**Formation energy, effective hole mass and minimum direct gap of crystals that contain boron: calculated values**

For 17 crystals that contain boron, the formation energy, effective hole mass and minimum direct gap given here were obtained from calculations with PBEsol, performed in VASP 6.6.1. The mean atomic mass given in the table is not a result of the calculations. It follows directly from the chemical formula.

| crystal | mean atomic mass (u) | formation energy (eV/atom) | hole mass (mₑ) | minimum direct gap (eV) |
|---|---|---|---|---|
| Al2B2AsP3 (Amm2) | 30.4 | -0.177 | 0.29 | 0.427 |
| Ga2B2PN3 (Amm2) | 29.3 | -0.232 | 0.51 | 0.593 |
| GaIn2BN4 (Pm) | 45.8 | -0.188 | 0.26 | 0.700 |
| Sc3In2BN6 (P3m1) | 38.3 | -0.710 | 0.46 | 1.077 |
| In2B3N5 (Imm2) | 33.2 | -0.364 | 0.76 | 1.345 |
| Sc2InBN4 (R-3m) | 33.9 | -0.581 | 0.70 | 1.907 |
| ScBSF4 (F-43m) | 23.4 | -2.297 | 1.52 | 1.947 |
| Al2InBN4 (P-42m) | 29.5 | -0.794 | 0.52 | 1.983 |
| NaBS2 (P2_1/c) | 24.5 | -0.714 | 0.73 | 2.022 |
| Ga7BN8 (Pm) | 38.2 | -0.636 | 0.51 | 2.205 |
| GaInB2N4 (P2/m) | 32.8 | -0.387 | 0.70 | 2.216 |
| Ga5BN6 (R3) | 37.0 | -0.628 | 0.56 | 2.363 |
| Mg2VBO6 (R3) | 20.6 | -2.574 | 2.50 | 3.030 |
| Al3Ga2BN6 (Cm) | 26.3 | -1.053 | 0.69 | 3.063 |
| B6PN5 (P31m) | 13.8 | -0.902 | 0.66 | 3.394 |
| NaBO2 (P2_1/c) | 16.4 | -2.281 | 2.89 | 4.253 |
| LaScB2O6 (R-3) | 30.1 | -3.133 | 1.78 | 4.737 |

As a rule, though with some deviations, the crystals whose effective hole mass is larger are those whose formation energy is lower. In2B3N5 and Al2InBN4 do not follow the tendency. The effective hole mass is 0.76 mₑ for In2B3N5 and 0.52 mₑ for Al2InBN4, so larger for In2B3N5, while the formation energy of In2B3N5 (-0.364 eV/atom) is higher than that of Al2InBN4 (-0.794 eV/atom).

The values of the effective hole mass span the interval between 0.26 mₑ, found for GaIn2BN4, and 2.89 mₑ, found for NaBO2. On average, the effective hole mass is 2.39 mₑ for the 3 crystals that contain oxygen and 0.63 mₑ for the others.